Crystals that contain sulfur and their effective hole mass and effective electron mass

The calculations cover 14 crystals that contain sulfur. They were run with PBEsol+D3 in GPAW 26.7.0. The table collects the resulting effective hole mass and effective electron mass. The atomic positions and cells had already been relaxed with r2SCAN+D3(BJ). The mean atomic mass follows from the formula, not from the calculations.

| crystal | structure | hole mass (mₑ) | mean atomic mass (u) | electron mass (mₑ) |
|---|---|---|---|---|
| H16C11S2 | P-1 | 2.116 | 7 | 3.28 |
| HgS | Pnma | 0.733 | 116 | 0.33 |
| ZnPS3 | C2/m | 0.630 | 39 | 0.28 |
| Al4Se3S | P3m1 | 0.493 | 47 | 0.57 |
| Ga4In4Se7S | P3m1 | 0.397 | 83 | 0.11 |
| Ga2TeS | R3m | 0.384 | 75 | 0.20 |
| In4SeS3 | P1 | 0.343 | 79 | 0.28 |
| GaInS2 | C2/m | 0.325 | 62 | 0.17 |
| Ga4Se3S | Cm | 0.305 | 68 | 0.14 |
| Ga4Se3S | P3m1 | 0.284 | 68 | 0.16 |
| Ga7InSe7S | P3m1 | 0.255 | 74 | 0.12 |
| In4Se3S | P-6m2 | 0.147 | 91 | 0.08 |
| In4Se3S | P-3m1 | 0.143 | 91 | 0.09 |
| In4Se3S | P3m1 | 0.139 | 91 | 0.09 |

The range of the effective hole mass runs from 0.139 mₑ for In4Se3S (P3m1) to 2.116 mₑ for H16C11S2. A larger effective hole mass usually means a larger effective electron mass in this table. The link is a tendency, not an exact one. Compare Ga4In4Se7S with GaInS2. The effective hole mass of Ga4In4Se7S is larger, 0.397 mₑ against 0.325 mₑ. But the effective electron mass of Ga4In4Se7S is smaller, 0.11 mₑ against 0.17 mₑ. Consider the 9 crystals that contain selenium. Their effective hole mass averages 0.278 mₑ. For all other crystals, the average is 0.838 mₑ. In Al4Se3S 0.493 mₑ, Ga4Se3S (P3m1) 0.284 mₑ, In4Se3S (P3m1) 0.139 mₑ, one element moves down its group. At each step the effective hole mass decreases.